### Computed formation energy, volume per atom, net spin moment per atom and density for crystals that contain hafnium

For 18 crystals that contain hafnium, we calculated the formation energy, volume per atom, net spin moment per atom and density. The calculations used PBE and were carried out in GPAW 26.7.0.

```
crystal            formation energy (eV/atom)  volume per atom (Å³)  net moment per atom (μB)  density (g/cm³)
HfTi2NbO8 (Pmmm)                        -2.96                 11.62                      0.03            5.895
ZrHfTiVO8 (Cmm2)                        -2.97                 11.79                      0.08            5.830
ZrHfVO6 (P3m1)                          -2.88                 10.39                      0.11            7.399
ZrHfVN3 (P-3m1)                         -1.40                 10.92                      0.12            9.194
Li2HfCoP2 (P-4m2)                       -0.71                 16.38                      0.16            5.292
ZrHf2MoO8 (Pmm2)                        -2.94                 10.96                      0.17            8.483
Zr2HfMoO8 (P-4m2)                       -2.94                 10.99                      0.17            7.364
CaHfRu2O6 (R32)                         -1.83                 11.23                      0.20            7.639
HfNiF6 (Fm-3m)                          -2.98                 16.41                      0.25            4.442
Hf2CrN3 (P-3m1)                         -1.24                 10.76                      0.33           11.603
HfTiMo2O8 (Pmmm)                        -2.43                 11.75                      0.33            6.432
HfVSe4 (P4/mmm)                         -0.66                 21.95                      0.33            6.876
HfTiNi2O6 (R3)                          -2.13                 10.87                      0.40            6.716
Zr3Hf4Mn (Pmm2)                          0.08                 21.76                      0.44            9.947
HfV (WC type)                            0.36                 18.70                      0.61           10.187
HfCr2N3 (I4/mmm)                        -0.81                 10.18                      0.93            8.824
HfFeCo3Ni3 (P4mm)                       -0.18                 12.15                      0.98           10.035
HfFe2 (P6_3/mmc)                        -0.34                 14.29                      1.02           11.236
```

HfFe2 has the largest net spin moment per atom in the table. The smallest belongs to HfTi2NbO8. As a rule, the net spin moment per atom is larger where the formation energy is higher.

Compare Li2HfCoP2 with HfTiMo2O8. The formation energy is -0.71 eV/atom for Li2HfCoP2 and -2.43 eV/atom for HfTiMo2O8. The net spin moment per atom is 0.16 μB for Li2HfCoP2 and 0.33 μB for HfTiMo2O8. So Li2HfCoP2 has the higher formation energy but the smaller net spin moment per atom. ZrHfVO6 and HfNiF6 also go against the trend. ZrHfVO6 has the higher formation energy, at -2.88 eV/atom against -2.98 eV/atom. Yet its net spin moment per atom of 0.11 μB is smaller than the 0.25 μB of HfNiF6. Split the table in two. The 8 crystals that contain oxygen average 0.19 μB in net spin moment per atom, and the remaining ones average 0.52 μB.